### Films with (11-20) faces that contain arsenic: electron affinity, minimum direct gap and ionisation energy

All values in the table are calculated results: the electron affinity, minimum direct gap and ionisation energy of 14 films with (11-20) faces that contain arsenic, obtained with HSE06 in VASP 6.6.1. We did not relax the structures in this step. They had already been relaxed with LDA.

\begin{tabular}{lrrrrr}
\hline
crystal & crystal structure & film & electron affinity (eV) & minimum direct gap (eV) & ionisation energy (eV) \\
\hline
InAgAsI(11-20) & R3m & 8.6 Å & 3.7 & 2.11 & 5.8 \\
CaBe2As2(11-20) & P-3m1 & 11.4 Å & 2.6 & 2.18 & 4.3 \\
B2SbAs(11-20) & R3m & 3.5 Å & 3.8 & 2.19 & 5.7 \\
AlBAs2(11-20) & R3m & 12.8 Å & 4.3 & 1.43 & 5.1 \\
Al3BAs4(11-20) & R3m & 7.7 Å & 4.0 & 1.71 & 5.6 \\
Al2SbAs(11-20) & R3m & 14.6 Å & 4.3 & 1.62 & 5.3 \\
Al3GaAsP3(11-20) & R3m & 9.7 Å & 4.4 & 1.92 & 6.0 \\
AlGa4As3P2(11-20) & R3m & 7.8 Å & 3.9 & 2.24 & 5.6 \\
GaAlAs2(11-20) & R3m & 10.0 Å & 4.2 & 1.92 & 5.6 \\
In3AsP2(11-20) & P3m1 & 4.2 Å & 3.3 & 2.52 & 5.6 \\
GaInAsP(11-20) & R3m & 4.0 Å & 3.4 & 2.64 & 5.8 \\
AlB3As2P2(11-20) & R3m & 8.5 Å & 4.4 & 1.63 & 5.5 \\
AlInAsP(11-20) & R3m & 4.0 Å & 3.4 & 2.79 & 6.0 \\
Zn2AsBr(11-20) & R3m & 8.1 Å & 3.6 & 2.11 & 5.7 \\
\hline
\end{tabular}

When we compare the electron affinity with the minimum direct gap, we see that a larger electron affinity usually comes with a smaller minimum direct gap. One case that goes against this is AlGa4As3P2(11-20) compared with Zn2AsBr(11-20). With an electron affinity of 3.9 eV against 3.6 eV, AlGa4As3P2(11-20) has the larger electron affinity, but its minimum direct gap of 2.24 eV is larger than the 2.11 eV of Zn2AsBr(11-20). The 4 crystals that contain indium have a mean minimum direct gap of 2.52 eV, compared with 1.90 eV for the others.